Computed band gaps for a set of crystals that contain gallium

GPAW 26.7.0 calculations at the PW91 level supplied the band gaps of the 8 crystals that contain gallium collected here. Before these calculations, the crystal structures were relaxed with PBEsol. No calculation is behind the mean atomic mass. The formula of each crystal determines it.

| crystal | structure | band gap (eV) | mean atomic mass (u) |
|---|---|---|---|
| GaPO4 | I-4 | 4.9 | 27 |
| Ga2InBN4 | Pm | 1.4 | 40 |
| GaInP2 | I-42d | 1.2 | 62 |
| GaAlAs2 | R3m | 0.9 | 62 |
| AlGa2Sb3 | I-4m2 | 0.4 | 89 |
| GaInSbP | Pm | 0.0 | 84 |
| Ga2PN | Pmn2_1 | 0.0 | 46 |
| Ga2In2Te3Se | Fmm2 | 0.0 | 104 |

As a rule, though not without exceptions, the band gap is smaller where the mean atomic mass is higher. AlGa2Sb3 and Ga2PN do not fit the pattern. The mean atomic mass of AlGa2Sb3, 89 u, is higher than that of Ga2PN, 46 u, but its band gap is larger: 0.4 eV versus 0.0 eV.